**Values of substitution energy and density of states near the Fermi level obtained for sulfur-doped crystals**

For 9 sulfur-doped crystals, the substitution energy and density of states near the Fermi level were calculated with r2SCAN using the unnamed code, and the results are given in the following table.

```
crystal,crystal structure,defect,substitution energy (eV),DOS within 0.4 eV of the Fermi level (states/eV per atom)
Hf5Te4,I4/m,"S-doped, cell of 27 atoms",-0.959,0.541
Zr6CN3,R3,"S-doped, cell of 30 atoms",0.777,0.495
HfTi7N4,Amm2,"S-doped, cell of 24 atoms",1.812,0.477
Nb2CN,Imm2,"S-doped, cell of 32 atoms",0.934,0.459
WMoN2,P3m1,"S-doped, cell of 32 atoms",1.939,0.388
Ti2CN,Pmmn,"S-doped, cell of 32 atoms",2.443,0.307
HfP,P6_3/mmc,"S-doped, cell of 32 atoms",0.011,0.288
GaBi,zinc blende,"S-doped, cell of 32 atoms",-0.297,0.149
SiSn,Pmma,"S-doped, cell of 32 atoms",-0.780,0.095
```

Across these crystals, the density of states near the Fermi level varied without any evident pattern with respect to the substitution energy. The density of states near the Fermi level ranged from 0.095 states/eV per atom for S-doped SiSn to 0.541 states/eV per atom for S-doped Hf5Te4. The defects considered here were neutral. Their energies were calculated for atoms exchanged with the pure elements.